This table summarises the density of states near the Fermi level and volume per atom of 9 crystals that contain niobium. Each value comes from an SCAN calculation run in VASP 6.6.1.

| crystal | structure | DOS within 0.2 eV of the Fermi level (states/eV per atom) | volume per atom (Å³) |
|---|---|---|---|
| Nb3Ga | Pm-3n | 1.383 | 17.0 |
| Nb4N3 | I4/mmm | 0.349 | 11.8 |
| Nb2SnC | P6_3/mmc | 0.400 | 15.7 |
| NbCrW2C4 | Pmm2 | 0.354 | 10.1 |
| BaNbO3 | cubic perovskite | 0.261 | 14.1 |
| TiNbGa2 | Pmmm | 0.442 | 15.8 |
| NbSiC2 | P3m1 | 0.570 | 12.3 |
| TaNbGe | P3m1 | 0.462 | 17.8 |
| Nb3In | Pm-3n | 1.443 | 18.5 |

Of the crystals listed, Nb3In has the highest density of states near the Fermi level (1.443 states/eV per atom) and BaNbO3 the lowest (0.261 states/eV per atom). On the whole, the volume per atom tends to rise with the density of states near the Fermi level. For NbCrW2C4 and BaNbO3 the pattern is reversed: NbCrW2C4 has the higher density of states near the Fermi level (0.354 states/eV per atom vs 0.261 states/eV per atom) but the smaller volume per atom (10.1 Å³ vs 14.1 Å³). NbSiC2 and Nb2SnC provide a further counter-example. The density of states near the Fermi level is higher for NbSiC2 than for Nb2SnC, at 0.570 states/eV per atom and 0.400 states/eV per atom respectively, whereas the volume per atom of NbSiC2 (12.3 Å³) is smaller than that of Nb2SnC (15.7 Å³).